## Calculated densities of states near the Fermi level of crystals of space group P4/nmm

This table brings together 9 crystals of space group P4/nmm and reports their densities of states near the Fermi level, which we compute with WC in SIESTA. The crystal structures rest on a relaxation with PBE, carried out before the present calculations. The mean atomic mass in the table follows from the formula and not from the calculations.

```
crystal   mean atomic mass (u)  DOS within 0.2 eV of the Fermi level (states/eV per atom)
NbCrN                       53                                                       0.39
MnGeSn                      82                                                       0.67
BeInP                       52                                                       0.21
LaFePO                      60                                                       0.44
SrPd2As2                    90                                                       0.53
CrWN                        83                                                       0.52
BeCuP                       35                                                       0.16
CrMoN                       54                                                       0.56
LaNi2As2                    81                                                       0.44
```

BeCuP has the lowest density of states near the Fermi level of the set and MnGeSn the highest, with 0.16 states/eV per atom and 0.67 states/eV per atom. On the whole, the mean atomic mass grows with the density of states near the Fermi level: where the density of states near the Fermi level is higher, the mean atomic mass is mostly higher too. MnGeSn and SrPd2As2 run against this trend: MnGeSn has the higher density of states near the Fermi level (0.67 states/eV per atom against 0.53 states/eV per atom), yet its mean atomic mass is lower, 82 u against 90 u. The comparison of CrMoN with CrWN gives a further counterexample. Here CrMoN has the higher density of states near the Fermi level (0.56 states/eV per atom against 0.52 states/eV per atom), and its mean atomic mass nonetheless is lower (54 u against 83 u). Averaged over the 3 crystals that contain phosphorus, the density of states near the Fermi level comes to 0.27 states/eV per atom, compared with 0.52 states/eV per atom for the rest.